Survey of point defects in crystals that contain nitrogen with respect to distance to the site's neighbours, change in volume per atom and density of states near the Fermi level

Listed below are 9 point defects in crystals that contain nitrogen together with their distance to the site's neighbours, change in volume per atom and density of states near the Fermi level. Each value is the result of a PBEsol calculation performed in the unnamed code.

```
crystal  crystal structure                      defect  mean distance to neighbours (Å)  change in volume (%)  DOS within 0.4 eV of the Fermi level (states/eV per atom)
ZrTiN2                  C2  Sn-doped, cell of 32 atoms                           2.1783                   2.0                                                      0.396
ZrHfN2               P-6m2   W-doped, cell of 36 atoms                           2.1941                  -1.1                                                      0.267
NbN              NiAs type   B-doped, cell of 36 atoms                           2.2082                   0.7                                                      0.265
Hf3TiN4               C2/m   B-doped, cell of 48 atoms                           2.2152                   0.8                                                      0.340
Hf2TiN3             P2_1/m   C-doped, cell of 24 atoms                           2.2169                   0.6                                                      0.345
TiN              rock salt  Ce-doped, cell of 32 atoms                           2.2548                   4.5                                                      0.414
HfN              rock salt  Gd-doped, cell of 32 atoms                           2.3363                   1.5                                                      0.296
MoN               P6_3/mmc  La-doped, cell of 32 atoms                           2.3838                   3.8                                                      0.413
ZrN              rock salt                    12.5% Ru                           2.4080                   0.3                                                      0.379
```

Crystals with a larger change in volume per atom tend to have a higher density of states near the Fermi level as well, although the relation is not strict. One departure from the trend concerns Gd-doped HfN and ZrN with 12.5% Ru. With a change in volume per atom of 1.5 %, Gd-doped HfN lies above ZrN with 12.5% Ru at 0.3 %, but its density of states near the Fermi level, 0.296 states/eV per atom, is lower than that of ZrN with 12.5% Ru, 0.379 states/eV per atom. Averaged over the 4 crystals that contain hafnium, the change in volume per atom is 0.4 %. For the others, the average is 2.3 %.